### Tellurium vacancies in crystals that contain sulfur with their computed maximum shift of a host atom and outward shift of the neighbours

For 9 tellurium vacancies in crystals that contain sulfur, the table gives the maximum shift of a host atom and outward shift of the neighbours. These are calculated values, obtained with PET-OMat-S+D3(BJ) in UPET.

| crystal | crystal structure | defect | max. shift of a host atom (Å) | mean outward shift of neighbours (Å) |
|---|---|---|---|---|
| Mg3TeSeS | P3m1 | Te vacancy, cell of 53 atoms | 0.593 | -0.4 |
| MgCd4Te4S | Cm | Te vacancy (site 2 of 4), cell of 29 atoms | 0.855 | -0.3 |
| Cd8Te6SeS | Pmm2 | Te vacancy (site 1 of 3), cell of 31 atoms | 0.906 | -0.3 |
| BiSb3Te4S2 | R3m | Te vacancy (site 4 of 4), cell of 29 atoms | 0.448 | -0.2 |
| Zn4Cd2Te3S3 | Cm | Te vacancy (site 1 of 3), cell of 35 atoms | 1.351 | -0.1 |
| W2TeS3 | P3m1 | Te vacancy, cell of 23 atoms | 0.043 | 0.0 |
| MoTeS | P-3m1 | Te vacancy, −0.8% biaxial strain in the (0001) plane, cell of 23 atoms | 0.039 | 0.0 |
| Mo4Te3S5 | P3m1 | Te vacancy (site 1 of 3), cell of 35 atoms | 0.029 | 0.0 |
| ReTeS | F-43m | Te vacancy, cell of 23 atoms | 0.075 | 0.0 |

There is a general tendency for a larger outward shift of the neighbours to go with a smaller maximum shift of a host atom. Do not expect it to hold for every pair. There are exceptions, the Te vacancy in Zn4Cd2Te3S3 among them. Its outward shift of the neighbours (-0.1 Å) is larger than that of the Te vacancy in Mg3TeSeS (-0.4 Å), while its maximum shift of a host atom (1.351 Å) is larger than that of the Te vacancy in Mg3TeSeS (0.593 Å). The largest maximum shift of a host atom in the table belongs to the Te vacancy in Zn4Cd2Te3S3, at 1.351 Å. At the other end, the Te vacancy in Mo4Te3S5 has the smallest maximum shift of a host atom, at 0.029 Å. A mean maximum shift of a host atom of 1.037 Å is found for the 3 crystals that contain cadmium, against 0.204 Å for the remaining ones.